This section reports the density, volume per atom and formation energy of 11 crystals of space group Amm2. The values were computed at the HSE06 level using VASP 6.6.1. Mean atomic masses are taken from the formula of each crystal.

```
crystal,density (g/cm³),mean atomic mass (u),volume per atom (Å³),formation energy (eV/atom)
ZnCd3Te3S,5.45,102.18,31.107,-0.57
Ba3PbO4,6.91,85.40,20.523,-2.25
Ba3CdO4,6.09,73.55,20.065,-2.16
CdCu2SnSe2S2,5.21,72.53,23.099,-0.51
HfCd2Cu4SnS8,4.99,64.54,21.485,-0.71
Mg3ZnTeSe2S,3.61,56.99,26.182,-1.14
AlIn3O4,5.40,54.43,16.736,-1.69
Al3InO4,3.86,32.47,13.972,-2.22
B8SbAsP6,3.91,29.31,12.452,-0.29
Li8ZrSnO8,3.45,21.86,10.534,-2.23
Na4P3C4N,1.54,20.58,22.199,0.44
```

The density ranges from 1.54 g/cm³ for Na4P3C4N to 6.91 g/cm³ for Ba3PbO4. Where the density is higher, the mean atomic mass is mostly higher too.

The tendency does not hold for AlIn3O4 and HfCd2Cu4SnS8. Of the two, AlIn3O4 has the higher density, at 5.40 g/cm³ compared with 4.99 g/cm³. Its mean atomic mass, however, is lower: 54.43 u compared with 64.54 u. Of the two, HfCd2Cu4SnS8 is the less dense, although its atoms are heavier. The reason is that its atoms take up more room, with a volume per atom of 21.485 Å³ against 16.736 Å³ for AlIn3O4. Density is the mean atomic mass divided by the volume per atom. The larger volume therefore outweighs the higher mass. ZnCd3Te3S and AlIn3O4 have nearly the same density, at 5.45 g/cm³ and 5.40 g/cm³. Their mean atomic masses, however, differ clearly: 102.18 u and 54.43 u. Averaged over the 4 crystals that contain cadmium, the density is 5.44 g/cm³. The remaining crystals average 4.10 g/cm³.